Change in volume per atom and distance to the site's neighbours for point defects in crystals that contain antimony

VASP calculations with PBEsol give the change in volume per atom and distance to the site's neighbours listed here for 16 point defects in crystals that contain antimony.

| crystal | crystal structure | defect | change in volume (%) | mean distance to neighbours (Å) |
|---|---|---|---|---|
| Na2Mn2SbAs | P4mm | P-doped, cell of 24 atoms | -1.06 | 2.389 |
| Ag3Sb | Pmmn | 25% Si, +2% biaxial strain in the (010) plane | -1.93 | 2.916 |
| Mn2Pt2SnSb | R3m | 12.5% Cr | -0.06 | 2.654 |
| ZnSnSb2 | I-42d | 25% Al | -2.84 | 2.675 |
| Ga4Sb3P | P-43m | 16.7% Sn | -0.11 | 2.599 |
| Al2In2Sb3P | P3m1 | 12.5% Cd | 0.58 | 2.732 |
| MgCuSb | half-Heusler | Cd-doped, cell of 24 atoms | 4.07 | 2.843 |
| Al3Ga3Sb2P4 | Pmm2 | As-doped, cell of 24 atoms | -1.87 | 2.468 |
| Ga2SbAs | P-4m2 | Si-doped, cell of 32 atoms | -0.63 | 2.412 |
| GeSb2Te4 | R-3m | Si-doped, cell of 28 atoms | -1.49 | 2.891 |
| CaLiSb | P4/nmm | Se-doped, +1% biaxial strain in the (001) plane, cell of 24 atoms | -1.12 | 3.047 |
| CdSnSb2 | I-42d | Au-doped, +0.75% biaxial strain in the (001) plane, cell of 32 atoms | -0.21 | 2.670 |
| SrCuSb | P6_3/mmc | 25% Lu | -5.41 | 3.034 |
| In8Sb3As2P3 | Pm | 6.25% Pb | 1.24 | 2.820 |
| RuSb2 | Pnnm | Sn-doped, cell of 24 atoms | 0.20 | 2.873 |
| AlGa3Sb4 | R3m | 16.7% Si | 0.29 | 2.612 |

The largest change in volume per atom belongs to Cd-doped MgCuSb (4.07 %), the smallest to SrCuSb with 25% Lu (-5.41 %). Sorting by the distance to the site's neighbours leaves the change in volume per atom without a clear pattern. Se-doped CaLiSb and SrCuSb with 25% Lu match in distance to the site's neighbours (3.047 Å against 3.034 Å) but not in change in volume per atom (-1.12 % against -5.41 %).